### Computed values for crystals that contain nitrogen: minimum direct gaps

For 17 crystals that contain nitrogen, we collect here the minimum direct gaps as calculated with PW91 using GPAW. The geometries were taken from an earlier relaxation carried out with PBE. The mean atomic mass in the table requires no calculation, since it follows from the formula.

```
crystal      structure  mean atomic mass (u)  minimum direct gap (eV)
YAl2InN4          Pmm2                 39.21                     0.50
MgSiN2           I-42d                 20.10                     3.73
Al5In2BN8         P3m1                 30.46                     0.93
Li16Sb2N8O         R-3                 17.87                     2.41
NaNO3             R-3c                 17.00                     3.28
GaInN2          Pmn2_1                 53.14                     0.33
MgCN2             R-3m                 16.08                     4.73
GaN           wurtzite                 41.87                     1.80
Al2GaB3P3N3       P31m                 24.25                     1.04
Mg3Si2SnN6        P31m                 27.65                     0.43
Li4IN             R-3m                 28.11                     1.87
Sc2InN3          P-3m1                 41.13                     2.12
MgSiN2          Pna2_1                 20.10                     4.42
ZnGeN2          Pna2_1                 41.51                     1.71
ScNbN2O           Cmmm                 36.38                     1.55
GaAlN2          Pca2_1                 31.18                     2.92
YAlIn2N4          P3m1                 50.19                     0.75
```

In this set the minimum direct gap and the mean atomic mass pull in opposite directions: where the minimum direct gap is larger, the mean atomic mass is mostly lower. Still, there are departures from the trend, such as GaN and Mg3Si2SnN6. Here GaN has the larger minimum direct gap, at 1.80 eV against 0.43 eV, while its mean atomic mass is higher, at 41.87 u against 27.65 u. The minimum direct gap spans from 0.33 eV for GaInN2 up to 4.73 eV for MgCN2. The mean minimum direct gap is 3.33 eV among the 4 crystals that contain magnesium and 1.63 eV among the rest.